Crystals that contain vanadium: formation energy and density

Values of formation energy and density are given for 8 crystals that contain vanadium. All were calculated with PBEsol in GPAW 26.7.0.

```
crystal     structure  formation energy (eV/atom)  density (g/cm³)
VTl3Se4         I-43m                      −0.473              7.3
VBe2         P6_3/mmc                      −0.214              4.0
TiVC2            R-3m                      −0.710              5.5
Sc2V2CuIr      P4/mmm                      −0.156              7.9
V3Bi2            R-3m                       0.102             10.2
V3Re7            P3m1                       0.116             16.9
VZn3       Cu3Au type                      −0.071              7.7
TaVO5          P2_1/m                      −2.530              5.7
```

TaVO5 has the lowest formation energy in the table, at −2.530 eV/atom. The highest formation energy, 0.116 eV/atom, is found for V3Re7. Where the formation energy is higher, the density is mostly higher as well. Against the trend, VBe2, although its formation energy (−0.214 eV/atom) is higher than that of TaVO5 (−2.530 eV/atom), has a density of 4.0 g/cm³, which is lower than the 5.7 g/cm³ of TaVO5.